A table of point defects in crystals that contain nitrogen with distance to the site's neighbours, gap between filled and empty levels, maximum atomic spin moment and change in volume per atom

So we have 6 point defects in crystals that contain nitrogen. For each, the table shows the distance to the site's neighbours, gap between filled and empty levels, maximum atomic spin moment and change in volume per atom, calculated with r2SCAN+rVV10. The code was VASP.

```
crystal       crystal structure                      defect  mean distance to neighbours (Å)  gap between filled and empty levels (eV)  max. spin moment of an atom (μB)  change in volume (%)
ZnSiN2                   Pna2_1                      25% Ga                           1.9200                                      0.00                             0.154                  3.32
ReNCl4                       I4   C-doped, cell of 24 atoms                           1.7680                                      0.00                             0.223                 -0.35
Ba2H3NO6                  P-62m   Y-doped, cell of 24 atoms                           2.6047                                      0.04                             0.319                 -9.40
YSc2N3                     Pmmm   C-doped, cell of 24 atoms                           2.3769                                      0.00                             0.342                  0.86
BN                        P-6m2  Ge-doped, cell of 36 atoms                           1.7965                                      1.29                             0.346                  9.05
NaLiSi2Ge2N6                 Cm                     16.7% C                           1.8756                                      1.11                             0.394                  2.52
```

Now compare the maximum atomic spin moment with the gap between filled and empty levels. A larger maximum atomic spin moment mostly comes with a larger gap between filled and empty levels. But look at C-doped YSc2N3 and Y-doped Ba2H3NO6. C-doped YSc2N3 has the larger maximum atomic spin moment, 0.342 μB against 0.319 μB. Yet its gap between filled and empty levels is smaller: 0.00 eV against 0.04 eV.